Survey of formation energy, density and volume per atom across crystals of four elements

The 16 crystals of four elements considered here were each calculated with LDA, using CP2K, and their formation energy, density and volume per atom are collected in the table.

```
crystal       structure  formation energy (eV/atom)  density (g/cm³)  volume per atom (Å³)
In4Te2SeS            Pm                      -0.426            5.612                  30.5
Bi2Sb2Te3Se3       C2/m                      -0.203            7.173                  29.7
MnBiSbTe4           R3m                      -0.096            7.206                  29.5
ScIn2SbP2         P-6m2                      -0.018            4.557                  27.8
AlGa5Sb5As         Pmm2                      -0.184            5.454                  26.9
Si2Ge2Sn3Pb        Fmm2                       0.155            5.918                  26.8
Cd2SnPb2Se5         R3m                      -0.456            7.751                  24.7
Ga4Sb2AsP         P-42m                      -0.215            5.383                  24.2
Al7SbAs5P           R3m                      -0.450            3.727                  22.8
In3BAs2P2          Pmm2                      -0.016            5.331                  22.1
Zn2In2Se3S       P4/mmm                      -0.464            6.454                  20.2
Al7As2P3N2           Cm                      -0.713            3.198                  17.0
Ti2BrN2Cl          Pmm2                      -1.886            4.014                  16.5
AlGaPN           P222_1                      -0.647            3.982                  14.8
Al2Ga2SbN3           Pm                      -0.514            5.274                  14.1
Al5GaPN5           P3m1                      -1.339            3.682                  11.5
```

In the majority of cases, the crystals of higher formation energy are also those of larger volume per atom. In3BAs2P2 and In4Te2SeS go against this tendency. In3BAs2P2 has the higher formation energy of the two (-0.016 eV/atom against -0.426 eV/atom). Yet its volume per atom is smaller: 22.1 Å³ against 30.5 Å³.